For 11 crystals of two elements, the minimum direct gaps were calculated with HSE03, using VASP 6.6.1, and are collected in the table that follows. The geometries were not optimized anew: they had been relaxed beforehand with r2SCAN. It should be kept in mind that the mean atomic mass follows from the formula alone and is not a computed result.

| crystal | structure | mean atomic mass (u) | minimum direct gap (eV) |
|---|---|---|---|
| AuI | zinc blende | 162 | 0.477 |
| WSn2 | P6_222 | 140 | 0.722 |
| SiGe7 | P-4m2 | 67 | 0.987 |
| CdTe | zinc blende | 120 | 1.280 |
| CO2 | rutile | 15 | 2.165 |
| CuI | zinc blende | 95 | 2.426 |
| ZnS | zinc blende | 49 | 3.200 |
| AlP | zinc blende | 29 | 3.938 |
| GeC | P6_3mc | 42 | 4.091 |
| BP | zinc blende | 21 | 4.147 |
| GeC | zinc blende | 42 | 4.343 |

A higher mean atomic mass is generally accompanied by a smaller minimum direct gap in this table. The tendency does not hold in every case. Compare GeC (P6_3mc) and CO2: the former has the higher mean atomic mass (42 u against 15 u), but its minimum direct gap is larger (4.091 eV against 2.165 eV).

The mean minimum direct gap is 3.533 eV among the 3 crystals that contain carbon and 2.147 eV among the rest. Of the crystals in the table, GeC (zinc blende) has the largest minimum direct gap, at 4.343 eV, and AuI the smallest, at 0.477 eV.